For 10 crystals that contain calcium, we calculated the mean nearest-neighbour distances with PBE, using GPAW, and the results are collected in the table below. The mean atomic mass is included for reference and is obtained from the formula alone, not from the calculations.

| crystal | structure | mean nearest-neighbour distance (Å) | mean atomic mass (u) |
|---|---|---|---|
| SrCa2MgSi2 | Pmn2_1 | 2.873 | 41 |
| CaCu2P2 | I4/mmm | 2.514 | 46 |
| CaSe | rock salt | 2.982 | 60 |
| CaGeO3 | Pnma | 2.014 | 32 |
| Ca2BiBr | P-6m2 | 3.206 | 92 |
| CaO | rock salt | 2.419 | 28 |
| CaZnH4 | Cmmm | 1.877 | 18 |
| CaSiGe | P3m1 | 2.669 | 47 |
| CaSnO3 | R-3 | 2.124 | 41 |
| SrCaPt10 | P6/mmm | 2.780 | 173 |

Among these crystals, Ca2BiBr has the largest mean nearest-neighbour distance at 3.206 Å, while CaZnH4 has the smallest at 1.877 Å. There is a broad tendency for the mean atomic mass to be higher in crystals whose mean nearest-neighbour distance is larger. Compare SrCa2MgSi2 with CaSiGe. The mean nearest-neighbour distance is larger for SrCa2MgSi2 (2.873 Å against 2.669 Å), but the mean atomic mass of SrCa2MgSi2 is lower (41 u against 47 u).